This table holds calculated minimum direct gaps for 16 crystals that contain caesium. The calculations used WC as implemented in Quantum ESPRESSO. Before these calculations, each structure was relaxed with PBE. Mean atomic mass: from the formula, not computed.

| crystal | structure | minimum direct gap (eV) | mean atomic mass (u) |
|---|---|---|---|
| Cs2Sn2I3Br3 | Pmmm | 0.32 | 112 |
| Cs2GePbI6 | P4/mmm | 0.80 | 131 |
| Cs2Au2Br5Cl | Fmm2 | 0.81 | 109 |
| Cs2GePbBr6 | P4/mmm | 1.00 | 103 |
| Cs2GaTlI3F3 | R3m | 1.22 | 98 |
| Cs2GaTlCl3F3 | R3m | 1.71 | 70 |
| CsYTi2O6 | P4/mmm | 1.72 | 41 |
| Cs3BiSbI9 | P3m1 | 1.78 | 134 |
| Cs3Sb2Br9 | P-3m1 | 1.96 | 97 |
| CsRbTiCl6 | F-43m | 2.22 | 53 |
| Cs3BiSbBr9 | P3m1 | 2.29 | 103 |
| CsRbSnCl6 | F-43m | 2.53 | 61 |
| CsYHf2O6 | P4/mmm | 3.24 | 67 |
| Cs2HF | R-3m | 3.37 | 71 |
| Cs2Al2SO3 | R-3m | 3.39 | 50 |
| CsTlAs2F12 | P-1 | 5.00 | 45 |

For CsTlAs2F12 the minimum direct gap is 5.00 eV, the largest minimum direct gap listed. For Cs2Sn2I3Br3 it is 0.32 eV, the smallest minimum direct gap listed. A higher mean atomic mass mostly goes with a smaller minimum direct gap in this table. Compare Cs2HF and CsYTi2O6: mean atomic mass 71 u against 41 u, minimum direct gap 3.37 eV against 1.72 eV. Despite the higher mean atomic mass, Cs2HF has the larger minimum direct gap. The same holds for Cs3BiSbBr9 against Cs2GaTlCl3F3: mean atomic mass 103 u against 70 u, hence higher for Cs3BiSbBr9, while the minimum direct gap of Cs3BiSbBr9 (2.29 eV) is larger than the 1.71 eV of Cs2GaTlCl3F3. Of the listed crystals, 4 contain iodine. Their mean minimum direct gap is 1.03 eV, against 2.44 eV for the remainder.